**Calculated electron affinity and band gap for films with (010) faces**

The table lists the electron affinity and band gap of 6 films with (010) faces, calculated with WC in GPAW 26.7.0. Before these calculations, the crystal structures had been relaxed with PBEsol.

| crystal | crystal structure | film | electron affinity (eV) | band gap (eV) |
|---|---|---|---|---|
| GeSnO4(010) | Cmmm | 6.6 Å | 6.33 | 1.28 |
| HfTiSe4(010) | Pc | 19.4 Å | 5.44 | 0.25 |
| Si2GeN4(010) | P2_1/m | 5.9 Å | 4.42 | 1.64 |
| Ga2HgSe2(010) | – | 9 Å, Se at the surface | 4.17 | 0.81 |
| Sb4Te3Se3(010) | C2/m | 4.2 Å | 3.54 | 1.32 |
| YGa2InN4(010) | – | 12 Å, Y at the surface | 2.23 | 0.76 |

Across these crystals, electron affinity and band gap do not follow each other in any clear way.